Below are the bulk modulus and volume per atom of 14 crystals that contain selenium. The values come from PBEsol calculations done in VASP 6.6.1, not from measurement.

```
crystal	structure	bulk modulus (GPa)	volume per atom (Å³)
Pt4Se3S	Pm-3m	158.3	17.16
FeTeSe	Pmn2_1	122.3	18.12
AlCuSeS	Pmm2	82.2	19.60
CuSe2	Pnnm	80.4	18.87
Mg3ZnSe2S2	P4/mmm	75.8	18.39
Cd2SeO	P-4m2	69.4	21.11
Al2GaCd3As3Se3	Cm	60.8	25.19
CdPb3Se2S2	I4/mmm	59.0	25.63
Mg6SeS5	P31m	56.4	23.08
Zn5Te4Se	I-4	53.3	26.75
Mg2Hg2Se3S	Fmm2	51.2	26.56
Cd3Hg3Te2SeS3	P31m	50.0	28.71
LiCdAgSiSe4	I-4	45.6	24.20
Mg3Cd3Te5Se	P3m1	40.2	32.71
```

In most cases, the crystal with the higher bulk modulus has the smaller volume per atom. An example that does not fit is Zn5Te4Se, whose bulk modulus (53.3 GPa) is higher than that of LiCdAgSiSe4 (45.6 GPa), although its volume per atom (26.75 Å³) is larger than that of LiCdAgSiSe4 (24.20 Å³).